We calculated the mean nearest-neighbour distance and formation energy for 16 crystals that contain gallium with MS2 in GPAW. The results are given in the table. Only the mean atomic mass was independent of the calculations, being fixed by the formula of each crystal.

```json
[
  {"crystal": "HfGaAu (half-Heusler)", "mean atomic mass (u)": 148, "mean nearest-neighbour distance (Å)": 2.6818, "formation energy (eV/atom)": -0.54},
  {"crystal": "GaInSb2 (P-4m2)", "mean atomic mass (u)": 107, "mean nearest-neighbour distance (Å)": 2.7005, "formation energy (eV/atom)": -0.10},
  {"crystal": "AlGaAg2Te4 (I-4)", "mean atomic mass (u)": 103, "mean nearest-neighbour distance (Å)": 2.6593, "formation energy (eV/atom)": -0.30},
  {"crystal": "GaB3Sb4 (P-43m)", "mean atomic mass (u)": 74, "mean nearest-neighbour distance (Å)": 2.3392, "formation energy (eV/atom)": 0.35},
  {"crystal": "GaIn2AsP2 (Imm2)", "mean atomic mass (u)": 73, "mean nearest-neighbour distance (Å)": 2.4530, "formation energy (eV/atom)": -0.28},
  {"crystal": "CaGa2 (P6/mmm)", "mean atomic mass (u)": 60, "mean nearest-neighbour distance (Å)": 2.7477, "formation energy (eV/atom)": -0.48},
  {"crystal": "AlGaAg2S4 (I-4)", "mean atomic mass (u)": 55, "mean nearest-neighbour distance (Å)": 2.3404, "formation energy (eV/atom)": -0.65},
  {"crystal": "Ga4SeC2S (I-4)", "mean atomic mass (u)": 52, "mean nearest-neighbour distance (Å)": 2.1231, "formation energy (eV/atom)": -0.08},
  {"crystal": "GaB3Sb2P2 (Cmm2)", "mean atomic mass (u)": 51, "mean nearest-neighbour distance (Å)": 2.1385, "formation energy (eV/atom)": 0.16},
  {"crystal": "GaP (rock salt)", "mean atomic mass (u)": 50, "mean nearest-neighbour distance (Å)": 2.5617, "formation energy (eV/atom)": 0.01},
  {"crystal": "GaCuS2 (P6_3/mmc)", "mean atomic mass (u)": 49, "mean nearest-neighbour distance (Å)": 2.2207, "formation energy (eV/atom)": -0.37},
  {"crystal": "LiGa2 (P6/mmm)", "mean atomic mass (u)": 49, "mean nearest-neighbour distance (Å)": 2.6590, "formation energy (eV/atom)": -0.23},
  {"crystal": "Ga2CS (R3m)", "mean atomic mass (u)": 46, "mean nearest-neighbour distance (Å)": 2.0899, "formation energy (eV/atom)": -0.02},
  {"crystal": "GaCuO2 (P6_3/mmc)", "mean atomic mass (u)": 41, "mean nearest-neighbour distance (Å)": 1.8955, "formation energy (eV/atom)": -1.32},
  {"crystal": "LiGaC (P6_3/mmc)", "mean atomic mass (u)": 30, "mean nearest-neighbour distance (Å)": 2.2237, "formation energy (eV/atom)": 0.35},
  {"crystal": "GaB3P4 (P-43m)", "mean atomic mass (u)": 28, "mean nearest-neighbour distance (Å)": 2.0524, "formation energy (eV/atom)": -0.25}
]
```

At one end of the range stood CaGa2, with a mean nearest-neighbour distance of 2.7477 Å, the largest mean nearest-neighbour distance in the table. At the other end stood GaCuO2, with 1.8955 Å. Crystals with a higher mean atomic mass mostly had a larger mean nearest-neighbour distance as well, though the tendency was not strict. Comparing GaB3Sb4 with LiGa2 gave a counterexample. The mean atomic mass of GaB3Sb4, 74 u, was higher than that of LiGa2, 49 u, whereas its mean nearest-neighbour distance, 2.3392 Å, was smaller than the 2.6590 Å found for LiGa2.